**Table of density and mean nearest-neighbour distance for crystals of two elements**

The following table holds calculated density and mean nearest-neighbour distance for 17 crystals of two elements. The calculations used PBEsol and were run in VASP 6.6.1. The mean atomic mass is not a result of the calculations but follows directly from the formula.

```
crystal,structure,density (g/cm³),mean atomic mass (u),mean nearest-neighbour distance (Å)
ZnP4,P4_12_12,3.54,38,2.2438
GeO2,P4_32_12,3.90,35,1.7529
SiGe3,R3m,4.65,61,2.4114
Si5Sn7,Pm,4.86,81,2.5367
Si3Sn5,P1,5.51,85,2.5526
ScZn3,P6_3/mmc,6.36,60,2.7075
PdSb3,Im-3,7.49,118,2.6734
NiSe,rock salt,7.76,69,2.4512
MgHg,R-3m,8.71,112,2.9459
CoTe2,Pa-3,8.74,105,2.5537
Zn8Ag5,I-43m,8.98,82,2.6309
Co2Sn,P6_3/mmc,9.90,79,2.4822
HfSi,CsCl type,9.99,103,2.8150
Mo3Sn,Pm-3n,10.39,102,2.6073
RhRu,CsCl type,12.24,102,2.6192
Cu2Pt,CdI2 type,13.89,107,2.5425
CeIr3,R-3m,17.03,179,2.7319
```

The mean nearest-neighbour distance and the mean atomic mass mostly rise together: crystals with a larger mean nearest-neighbour distance usually show a higher mean atomic mass. ScZn3 and Cu2Pt go against this tendency: ScZn3 has the larger mean nearest-neighbour distance of the two (2.7075 Å against 2.5425 Å), yet its mean atomic mass, 60 u, is lower than that of Cu2Pt, 107 u. No crystal here exceeds MgHg in mean nearest-neighbour distance, and none falls below GeO2. For ScZn3 and PdSb3, the mean nearest-neighbour distance is almost the same (2.7075 Å and 2.6734 Å), while the mean atomic mass is 60 u for the first and 118 u for the second.